**Oxygen interstitials: defect formation energy and maximum shift of a host atom**

Here we compare defect formation energy and maximum shift of a host atom for 14 oxygen interstitials. The values come from calculations with PET-OMat-S, run in UPET.

```
crystal  crystal structure                                                                   defect  defect formation energy (eV)  max. shift of a host atom (Å)
La2O3                 Ia-3                                         O interstitial, cell of 41 atoms                          6.25                          1.228
Ta2O5                 C2/c                                         O interstitial, cell of 29 atoms                          5.82                          0.731
SnO2              P4_2/mnm                                         O interstitial, cell of 25 atoms                          4.88                          0.727
CdO              rock salt                                         O interstitial, cell of 33 atoms                          3.50                          0.709
ZnO              rock salt                                         O interstitial, cell of 33 atoms                          4.35                          0.705
RuO2              P4_2/mnm                                         O interstitial, cell of 25 atoms                          4.56                          0.693
CuO               P4_2/mmc                                         O interstitial, cell of 33 atoms                          2.82                          0.690
GeO2              P4_2/mnm  O interstitial, −2% biaxial strain in the (001) plane, cell of 25 atoms                          6.35                          0.590
SiO2              P4_2/mnm                                         O interstitial, cell of 25 atoms                          9.39                          0.575
Cu2O                 Pn-3m                                         O interstitial, cell of 25 atoms                          1.19                          0.397
TiO                  P-62m                                         O interstitial, cell of 37 atoms                          2.26                          0.101
Ti2O             CdI2 type                                         O interstitial, cell of 28 atoms                          1.03                          0.087
Zr4O                   R-3                                         O interstitial, cell of 31 atoms                          0.39                          0.042
Hf6O                 P-31c                                         O interstitial, cell of 43 atoms                          0.52                          0.025
```

In most cases, the maximum shift of a host atom is larger when the defect formation energy is higher. This is a tendency, not a law. Take the O interstitial in SiO2 and the O interstitial in CdO. The O interstitial in SiO2 has the higher defect formation energy, 9.39 eV against 3.50 eV. But its maximum shift of a host atom is smaller, 0.575 Å against 0.709 Å. The O interstitial in La2O3 and the O interstitial in GeO2 have nearly the same defect formation energy, 6.25 eV and 6.35 eV. Their maximum shift of a host atom differs clearly: 1.228 Å against 0.590 Å.